**A table of crystals of space group Cm that contain germanium and their mean nearest-neighbour distance and density**

We calculated the mean nearest-neighbour distance and density for 14 crystals of space group Cm that contain germanium with PET-OMat-S in UPET, and the results are listed below. The mean atomic mass only depends on which atoms are in the formula, so it is not part of the calculated results.

```
crystal,mean nearest-neighbour distance (Å),mean atomic mass (u),density (g/cm³)
Ge5Sn3,2.601,89.9,5.200
Si7Ge,2.369,33.7,2.691
Si7Ge2SnC2,2.127,40.4,3.729
Si7Ge5,2.392,46.6,3.574
Si9Ge,2.370,32.5,2.611
Si5Ge4PbC2,2.150,55.2,4.818
Li4SiGeSe6,2.388,50.2,3.466
Ge4SnC,2.289,70.2,5.408
Ge2Bi2Te3S2,2.648,112.2,5.762
Ni4SiGe3,2.405,60.1,7.487
SiGe2Sn3N8,1.981,45.8,6.543
TiTaSiGe,2.615,82.4,8.472
Si3Ge2C,2.120,40.3,3.840
Si5Ge2C5,1.846,28.8,2.965
```

Crystals with a higher mean atomic mass mostly have a larger mean nearest-neighbour distance as well. The trend is not followed by Ge4SnC and Si7Ge5. The mean atomic mass of Ge4SnC is higher (70.2 u, against 46.6 u for Si7Ge5), while the mean nearest-neighbour distance of Ge4SnC, at 2.289 Å, is smaller than the 2.392 Å of Si7Ge5. Of all the crystals in the table, Ge2Bi2Te3S2 has the largest mean nearest-neighbour distance, 2.648 Å, and Si5Ge2C5 has the smallest, 1.846 Å.